This table covers 15 crystals that contain copper. It shows mean nearest-neighbour distance and density. These were computed with PBE, using VASP 6.6.1. The mean atomic mass is not a calculated result. It follows from the formula.

| crystal | mean nearest-neighbour distance (Å) | mean atomic mass (u) | density (g/cm³) |
|---|---|---|---|
| Na2CuAgO4 (Amm2) | 2.0107 | 35.17 | 3.96 |
| Al8CoCu3 (C2) | 2.4690 | 38.79 | 4.41 |
| Co2CuS4 (spinel) | 2.2549 | 44.24 | 4.83 |
| CuScO2 (P3m1) | 2.0235 | 35.12 | 4.87 |
| VCu3O4 (I-42m) | 1.8814 | 38.20 | 5.32 |
| GaCuSi (P4/nmm) | 2.4948 | 53.78 | 5.48 |
| InCuO (C2/m) | 2.0009 | 64.79 | 5.92 |
| Ba2LaCu3O7 (Pmmm) | 2.1291 | 55.09 | 6.40 |
| Al2CuRh (P4mm) | 2.5353 | 55.10 | 6.52 |
| CuAg3O2 (R-3m) | 1.9675 | 69.86 | 6.74 |
| Ni3Cu2AgGe2 (Pmm2) | 2.5323 | 69.54 | 8.86 |
| GaFe2Cu2Ag3 (Pmmm) | 2.6685 | 79.01 | 8.91 |
| Cu3Ag3Sn2 (R-3m) | 2.7089 | 93.96 | 9.07 |
| CuOsO3 (R-3c) | 1.9453 | 60.35 | 9.42 |
| CuAuSn4Pb4 (C2) | 2.8576 | 156.42 | 9.47 |

There is a tendency here. A higher density mostly means a higher mean atomic mass. The tendency does not hold for CuOsO3 and CuAg3O2. The density is 9.42 g/cm³ for CuOsO3 and 6.74 g/cm³ for CuAg3O2. The mean atomic mass is 60.35 u for CuOsO3 and 69.86 u for CuAg3O2, so lower for CuOsO3. Why is CuAg3O2 less dense than CuOsO3? Its atoms are heavier, but they take up more room: 17.215 Å³ per atom, against 10.635 Å³. Density is mean atomic mass divided by volume per atom. The larger volume more than makes up for the higher mass. The density ranges from 3.96 g/cm³ for Na2CuAgO4 to 9.47 g/cm³ for CuAuSn4Pb4.